Crystals of space group Imm2 compared by minimum direct gap and effective hole mass

The table below lists the minimum direct gap and effective hole mass of 11 crystals of space group Imm2, calculated with LDA in CP2K. The geometries entering these calculations come from a prior relaxation with PBEsol.

```
crystal     minimum direct gap (eV)  hole mass (mₑ)
Zn3CdHgSe5                      0.3           0.089
Mg2Hg3Te5                       0.3           0.085
Si4GeSn                         0.3           0.157
Zn6CdO7                         0.3           0.225
Si2Ge3Sn                        0.6           0.081
AlGa2In2N5                      0.9           0.277
Si2GeSn3N8                      1.0           0.889
AlGaInN3                        1.0           0.546
YAlInN3                         1.4           0.462
YAlGaN3                         1.5           0.446
Al4GaP5                         1.5           0.306
```

The effective hole mass ranges from 0.081 mₑ for Si2Ge3Sn up to 0.889 mₑ for Si2GeSn3N8. In most cases, a crystal with a larger minimum direct gap also has a larger effective hole mass, though this should be read as a tendency rather than a strict rule. YAlGaN3 is one case that doesn't fit. Its minimum direct gap of 1.5 eV is larger than the 1.0 eV of Si2GeSn3N8. Its effective hole mass of 0.446 mₑ is smaller than the 0.889 mₑ of Si2GeSn3N8. If we separate out the 5 crystals that contain nitrogen, their mean effective hole mass comes to 0.524 mₑ, compared with 0.157 mₑ for the others.